Computed elastic constant C12, elastic constant C44 and formation energy for a set of crystals that contain oxygen

Calculated values of elastic constant C12, elastic constant C44 and formation energy are given for 12 crystals that contain oxygen. All calculations were carried out in SevenNet 0.13.0 at the SevenNet-0 level.

```
crystal            structure  C12 (GPa)  C44 (GPa)  formation energy (eV/atom)
CaTiO3      cubic perovskite      103.0         91                     −3.1244
LaSc2AlO6              P-3m1      186.0         63                     −3.1120
Hf2SiSnO8              I-4m2      119.7         39                     −2.7832
Sr3HfSn2O9            P4/mmm       75.0         73                     −2.6197
LaScIn2O6                 R3      120.7         49                     −2.5351
Sr2HfPbO6              Fm-3m       72.7         26                     −2.5236
Sc2SeSO               P6_3mc       83.8         29                     −2.3180
MgGeO3                   R32      130.5         84                     −2.1022
CaCuO2                P4/mmm      145.2         31                     −1.8054
TiSnSO2               P4/mmm      129.1         34                     −1.6946
In3AsO6                   R3      121.5         28                     −1.3758
KAuSeO6                 P312       89.9         15                     −0.5588
```

Among the listed crystals, the formation energy of KAuSeO6 is highest and that of CaTiO3 is lowest, with −0.5588 eV/atom and −3.1244 eV/atom respectively. The elastic constant C44 and the formation energy largely run in opposite directions: the higher the formation energy, the lower the elastic constant C44 in most cases. Against this tendency, the elastic constant C44 of MgGeO3 (84 GPa) is higher than that of Hf2SiSnO8 (39 GPa), even though the formation energy of MgGeO3 (−2.1022 eV/atom) is higher than that of Hf2SiSnO8 (−2.7832 eV/atom). Another exception is given by TiSnSO2 and Sr2HfPbO6. Although the formation energy of TiSnSO2 is higher than that of Sr2HfPbO6 (−1.6946 eV/atom against −2.5236 eV/atom), the elastic constant C44 of TiSnSO2 is higher (34 GPa against 26 GPa).